### Magnetocrystalline anisotropy energy, orbital moment of the most magnetic element and net spin moment per atom for a set of crystals that contain manganese

Calculations with LDA, carried out in GPAW, give the magnetocrystalline anisotropy energy, orbital moment of the most magnetic element and net spin moment per atom of the 8 crystals that contain manganese listed below. Relaxed structures were taken from a prior step with PBEsol. The mean atomic mass follows from the chemical formula alone and is not a result of the calculations.

| crystal | structure | magnetic anisotropy, positive for an easy axis (meV/atom) | orbital moment of the most magnetic element (μB) | mean atomic mass (u) | net moment per atom (μB) |
|---|---|---|---|---|---|
| Mn6AlGa | P4/mmm | -0.0911 | 0.0083 | 53.3 | 0.57 |
| BaMnF6 | R-3m | -0.0117 | -0.0139 | 38.3 | 0.38 |
| RbMnSb | P4/nmm | 0.1654 | 0.0549 | 87.4 | 0.00 |
| BaSrMn2F12 | R-3m | -0.0116 | -0.0138 | 35.2 | 0.38 |
| Mn3Al | Cu3Au type | 0.0000 | 0.0177 | 47.9 | 1.03 |
| CsMnSb | P4/nmm | 0.1720 | 0.0541 | 103.2 | 0.00 |
| CaMn2Bi2 | P-3m1 | -1.2635 | 0.0946 | 113.6 | 1.55 |
| SrMnSO6 | P312 | 0.0185 | -0.0102 | 30.1 | 0.33 |

A tendency can be seen for the magnetocrystalline anisotropy energy to be lower in crystals whose net spin moment per atom is larger. Compared with BaMnF6, Mn3Al has the larger net spin moment per atom (1.03 μB against 0.38 μB). Even so, its magnetocrystalline anisotropy energy is higher: 0.0000 meV/atom against -0.0117 meV/atom.